Each row gives one of 10 crystals of space group P3m1. The columns hold the elastic constant C33, elastic constant C11 and elastic constant C12, as calculated with PBE+D3(BJ) in the unnamed code.

```
crystal,C33 (GPa),C11 (GPa),C12 (GPa)
Hf2SeS3,43.5,137,25
Re2TeSe2S,74.6,103,8
Ga2Tl2Se3S,38.9,67,20
PtW3Se6S2,61.6,167,34
MoSeS,64.1,207,47
GaIn3Se3S,34.6,71,23
Ti2SeS3,53.4,137,28
NaInBr4,40.1,36,18
CeSO,58.9,154,60
Zr2SeS3,46.2,130,26
```

- A higher elastic constant C12 usually goes with a higher elastic constant C11 here. This is a tendency, not a strict rule.
- Compare Ga2Tl2Se3S with Re2TeSe2S. The elastic constant C12 of Ga2Tl2Se3S is higher, at 20 GPa versus 8 GPa. Its elastic constant C11, at 67 GPa versus 103 GPa, is lower all the same.
- Along Ti2SeS3 28 GPa, Zr2SeS3 26 GPa, Hf2SeS3 25 GPa, only one element changes, each time to the next one down its group. The elastic constant C12 drops with each step.